# Computed Young's modulus, volume per atom and bulk modulus for crystals that contain indium

This table lists the Young's modulus, volume per atom and bulk modulus of 9 crystals that contain indium, calculated with PBEsol in the unnamed plane-wave code.

| crystal | Young's modulus (GPa) | volume per atom (Å³) | bulk modulus (GPa) |
|---|---|---|---|
| InTlTeS4 (I-4) | 30.1 | 26.0 | 18 |
| In2SnTe (I-42d) | 40.7 | 35.9 | 36 |
| GaIn3 (Cmmm) | 13.7 | 23.7 | 46 |
| Ga4In2Sb3As3 (P3m1) | 75.2 | 27.4 | 55 |
| Al2In2BiAs3 (Amm2) | 68.1 | 27.5 | 55 |
| Ga3In3SbAs5 (Cm) | 77.6 | 26.4 | 58 |
| In4SeS3 (Pm-3m) | 41.8 | 22.6 | 64 |
| InCuO2 (P6_3/mmc) | 101.7 | 13.6 | 135 |
| GaIn2N3 (Imm2) | 171.9 | 14.0 | 150 |

The bulk modulus and the volume per atom mostly move in opposite directions, so a higher bulk modulus usually means a smaller volume per atom. Al2In2BiAs3 doesn't follow this tendency: its bulk modulus is higher than that of InTlTeS4 (55 GPa against 18 GPa), yet its volume per atom is larger (27.5 Å³ against 26.0 Å³).

Ga3In3SbAs5 and GaIn3 also go against the trend. Ga3In3SbAs5 has the higher bulk modulus (58 GPa against 46 GPa), yet its volume per atom is larger (26.4 Å³ against 23.7 Å³). At 35.9 Å³, the volume per atom of In2SnTe is the largest volume per atom here. The smallest volume per atom is that of InCuO2, at 13.6 Å³.